## Crystals that contain boron: basal-plane phonon-limited electron mobility at 300 K, band gap and effective hole mass

Below are the basal-plane phonon-limited electron mobility at 300 K, band gap and effective hole mass of 12 crystals that contain boron. They come from r2SCAN calculations in VASP. For the mobility, the bands were fitted to HSE06 in VASP, and the electron–phonon couplings come from a GGA in Quantum ESPRESSO.

```
crystal	structure	basal-plane phonon-limited electron mobility at 300 K (cm²/(V s))	band gap (eV)	hole mass (mₑ)
AlGaBP3	P3m1	142.13	1.3	0.29
In2BP3	I-4m2	210.15	0.6	0.19
AlB2SbP2	P3m1	240.76	0.6	0.28
GaB2SbP2	P3m1	310.70	0.4	0.23
Ga2BP3	I-4m2	339.09	0.9	0.24
Al2BAsP2	P3m1	433.14	0.9	0.32
AlB2AsP2	I-4m2	469.77	0.9	0.29
Al2BAsP2	I-4m2	586.12	1.0	0.30
InBN2	P-4m2	715.08	1.1	0.34
B2CS	I-42d	791.34	1.6	0.33
B2SeC	I-42d	815.59	1.1	0.33
B2TeC	I-42d	1033.39	0.4	0.37
```

For basal-plane phonon-limited electron mobility at 300 K, B2TeC stands at the top with 1033.39 cm²/(V s). AlGaBP3 stands at the bottom with 142.13 cm²/(V s). Crystals with a higher basal-plane phonon-limited electron mobility at 300 K tend to have a larger effective hole mass. Compare GaB2SbP2 with AlGaBP3. The basal-plane phonon-limited electron mobility at 300 K of GaB2SbP2 is higher, at 310.70 cm²/(V s) against 142.13 cm²/(V s). But its effective hole mass is smaller, at 0.23 mₑ against 0.29 mₑ.

Whether every crystal here can be made is not settled by these calculations. Some are hypothetical.